Computed mean nearest-neighbour distance and band gap in crystals of space group R-3m that contain sulfur

For 7 crystals of space group R-3m that contain sulfur, the mean nearest-neighbour distance and band gap were calculated with PBE in GPAW, and the results are collected in the table.

| crystal | mean nearest-neighbour distance (Å) | band gap (eV) |
|---|---|---|
| NaYS2 | 2.80 | 2.323 |
| RbYS2 | 2.92 | 2.352 |
| ZnPbS2 | 2.70 | 0.182 |
| BaAu4S6 | 2.51 | 0.000 |
| Co3Sn2S2 | 2.32 | 0.000 |
| KYS2 | 2.88 | 2.360 |
| TiSn3S8 | 2.53 | 0.561 |

- As a rule, the crystals with the larger band gap are also those whose mean nearest-neighbour distance is larger.
- The trend does not hold everywhere. Compared with RbYS2, KYS2 has a larger band gap (2.360 eV against 2.352 eV), but its mean nearest-neighbour distance is smaller (2.88 Å against 2.92 Å).
- No steady trend in band gap appears in NaYS2 2.323 eV, KYS2 2.360 eV, RbYS2 2.352 eV, even though only one element moves down its group.

As is usual for PBE, the calculated band gaps are likely somewhat smaller than measured ones.